## Crystals that contain oxygen: Young's modulus, Poisson's ratio and maximum zone-centre phonon frequency without LO shift

For 10 crystals that contain oxygen, MACE calculations at the MACE-MPA-0 level give the Young's modulus, Poisson's ratio and maximum zone-centre phonon frequency without LO shift shown below.

| crystal | structure | Young's modulus (GPa) | Poisson's ratio | max. phonon at Γ, no LO shift (cm⁻¹) |
|---|---|---|---|---|
| MgSiO3 | R3c | 332.7 | 0.2435 | 823 |
| KNbO3 | cubic perovskite | 250.7 | 0.2374 | 444 |
| Ba2TiPbO6 | P4mm | 152.1 | 0.2622 | 685 |
| Ti2MnCdO6 | R3 | 151.3 | 0.3468 | 673 |
| CaTiSeO2 | P4/mmm | 142.8 | 0.2635 | 387 |
| EuSnSO2 | P4/mmm | 131.3 | 0.2614 | 582 |
| Sc2TiSbO6 | R3 | 123.5 | 0.3550 | 569 |
| ScCuSO | Pmm2 | 119.5 | 0.2857 | 412 |
| BaLa2ZrO6 | P2_1/c | 102.0 | 0.3037 | 622 |
| Sc2AlBiO6 | R32 | 100.1 | 0.3761 | 690 |

Here Young's modulus says little about maximum zone-centre phonon frequency without LO shift. The maximum zone-centre phonon frequency without LO shift is highest for MgSiO3, at 823 cm⁻¹, and lowest for CaTiSeO2, at 387 cm⁻¹. Whether each of these crystals can be made is not shown by such calculations, and some are known only on paper.